The work function and maximum atomic spin moment of films that contain iron, as calculated

The table below gives the work function and maximum atomic spin moment of 15 films that contain iron, as calculated with r2SCAN in the unnamed plane-wave code. The crystal structures had been relaxed with PBE before these calculations were made.

| crystal | crystal structure | film | work function (eV) | max. spin moment of an atom (μB) |
|---|---|---|---|---|
| Fe3Si(110) | Fm-3m | 4.0 Å | 4.59 | 2.89 |
| FeCo3B2(110) | Fmm2 | 7.3 Å | 4.48 | 2.90 |
| Fe2Co5(0001) | – | 14 Å, Fe at the surface | 4.86 | 2.93 |
| AlFeCo2(110) | – | 8 Å, Al at the surface | 4.68 | 2.98 |
| Fe3Co(010) | Cmmm | 4.0 Å | 4.81 | 3.00 |
| Fe6CoCu(010) | – | 8 Å, Cu at the surface | 4.75 | 3.01 |
| Fe3CoNi(0001) | – | 8 Å, Ni at the surface | 4.43 | 3.02 |
| Fe3Ni5Ru2(101) | – | 10 Å, Ru at the surface | 5.21 | 3.08 |
| Fe2Co3Ru(110) | – | 12 Å, Ru at the surface | 4.82 | 3.10 |
| Fe2CoNi(100) | Imm2 | 7.4 Å | 4.17 | 3.11 |
| Fe3CoPd(0001) | – | 8 Å, Pd at the surface | 4.40 | 3.14 |
| Fe2CoPd(110) | P4/mmm | 7.8 Å | 4.62 | 3.19 |
| Fe2Ni9Pt(0001) | P-3m1 | 12.4 Å | 5.15 | 3.34 |
| FeCoPd2(110) | Pmmm | 4.4 Å | 4.72 | 3.37 |
| MnFe2Co(010) | Imm2 | 6.0 Å | 4.76 | 3.64 |

The maximum atomic spin moment is largest for MnFe2Co(010) (3.64 μB) and smallest for Fe3Si(110) (2.89 μB). When the crystals are compared by work function and by maximum atomic spin moment, no clear connection between the two is found. Although their work functions are nearly the same, 4.75 eV for Fe6CoCu(010) and 4.76 eV for MnFe2Co(010), the two differ clearly in maximum atomic spin moment: 3.01 μB for Fe6CoCu(010), 3.64 μB for MnFe2Co(010).